Calculations with r2SCAN in the unnamed plane-wave code gave the maximum zone-centre phonon frequency without LO shift and band gap shown here. The set covers 8 crystals that contain bismuth.

| crystal | max. phonon at Γ, no LO shift (cm⁻¹) | band gap (eV) |
|---|---|---|
| InBi (zinc blende) | 144.2 | 0.00 |
| Na2BiSbO4 (C2) | 599.6 | 1.53 |
| Ag2BiSbO4 (C2) | 628.6 | 1.35 |
| K2BiSbO4 (C2) | 607.5 | 2.09 |
| GdBi2ClO4 (P4/mmm) | 539.4 | 1.55 |
| GaBi (rock salt) | 105.2 | 0.00 |
| Cs2BiSbO4 (C2) | 613.8 | 2.66 |
| InBi (wurtzite) | 147.2 | 0.00 |

Group 1: the 5 crystals that contain oxygen, mean band gap 1.84 eV. Group 2: all others, mean band gap 0.00 eV. In most cases, where the band gap is larger, the maximum zone-centre phonon frequency without LO shift is higher. Not all pairs follow the trend. K2BiSbO4 has a larger band gap than Ag2BiSbO4 (2.09 eV vs. 1.35 eV). Its maximum zone-centre phonon frequency without LO shift is lower, though: 607.5 cm⁻¹ vs. 628.6 cm⁻¹.